The following table gives the calculated outward shift of the neighbours and density of states near the Fermi level of 10 point defects in crystals that contain titanium. The calculations were carried out with r2SCAN in VASP.

| crystal | crystal structure | defect | mean outward shift of neighbours (Å) | DOS within 0.4 eV of the Fermi level (states/eV per atom) |
|---|---|---|---|---|
| ZrTi2N3 | I4/mmm | Ti-on-Zr antisite, cell of 30 atoms | -0.1 | 0.409 |
| Zr3TiC4 | Pm-3m | Ti-on-Zr antisite, cell of 32 atoms | -0.1 | 0.141 |
| Zr2Ti3N5 | C2/m | Ti-on-Zr antisite, cell of 30 atoms | -0.1 | 0.408 |
| Ti3Au | Pm-3n | Ti vacancy, cell of 31 atoms | 0.0 | 1.089 |
| HfTiCO | R3m | Ti-on-Hf antisite, cell of 28 atoms | 0.0 | 0.363 |
| HfTiC2 | R-3m | Hf-on-Ti antisite, cell of 28 atoms | 0.0 | 0.136 |
| TiPd5Si | P4/mmm | Ti-on-Si antisite, cell of 28 atoms | 0.1 | 0.351 |
| TiIrSi2 | P2_1/m | Ti-on-Ir antisite, cell of 32 atoms | 0.1 | 0.499 |
| TiTa2C3 | Immm | C vacancy (site 2 of 2), cell of 29 atoms | 0.1 | 0.290 |
| Zr2HfTiN4 | R3m | Ti vacancy, cell of 31 atoms | 0.1 | 0.284 |

When the entries are compared, no systematic connection is found between the outward shift of the neighbours and the density of states near the Fermi level. When the 4 crystals that contain carbon are taken separately, their densities of states near the Fermi level average 0.232 states/eV per atom. The other crystals average 0.507 states/eV per atom. At one end of the range lies the Ti vacancy in Ti3Au, with a density of states near the Fermi level of 1.089 states/eV per atom, and at the other end lies the Hf-on-Ti antisite in HfTiC2, with a density of states near the Fermi level of 0.136 states/eV per atom.